Crystals that contain gallium compared by effective electron mass and formation energy

The table collects calculated effective electron mass and formation energy for 10 crystals that contain gallium. The method was PBEsol, and the unnamed program.

<table>
<tr><th>crystal</th><th>structure</th><th>electron mass (mₑ)</th><th>formation energy (eV/atom)</th></tr>
<tr><td>Al2GaInSb2AsP</td><td>Cm</td><td>0.08</td><td>−0.20</td></tr>
<tr><td>Ga3In2N5</td><td>C2</td><td>0.08</td><td>−0.32</td></tr>
<tr><td>Ga2Se3</td><td>P6_122</td><td>0.12</td><td>−0.53</td></tr>
<tr><td>Al3GaIn2N6</td><td>P3m1</td><td>0.17</td><td>−0.74</td></tr>
<tr><td>MgGaInO4</td><td>Imma</td><td>0.26</td><td>−2.04</td></tr>
<tr><td>AlGaO3</td><td>R32</td><td>0.31</td><td>−2.50</td></tr>
<tr><td>BaAlGaO4</td><td>P6_3</td><td>0.41</td><td>−2.66</td></tr>
<tr><td>LuGaO3</td><td>C2/m</td><td>0.34</td><td>−2.75</td></tr>
<tr><td>LuAl2GaO6</td><td>R3</td><td>0.36</td><td>−2.85</td></tr>
<tr><td>Lu2AlGaO6</td><td>Cm</td><td>0.36</td><td>−2.87</td></tr>
</table>

Crystals with a larger effective electron mass mostly have a lower formation energy. An exception is BaAlGaO4: its effective electron mass is larger than that of LuAl2GaO6 (0.41 mₑ against 0.36 mₑ), yet its formation energy is higher (−2.66 eV/atom against −2.85 eV/atom). The formation energy ranges from −2.87 eV/atom for Lu2AlGaO6 to −0.20 eV/atom for Al2GaInSb2AsP.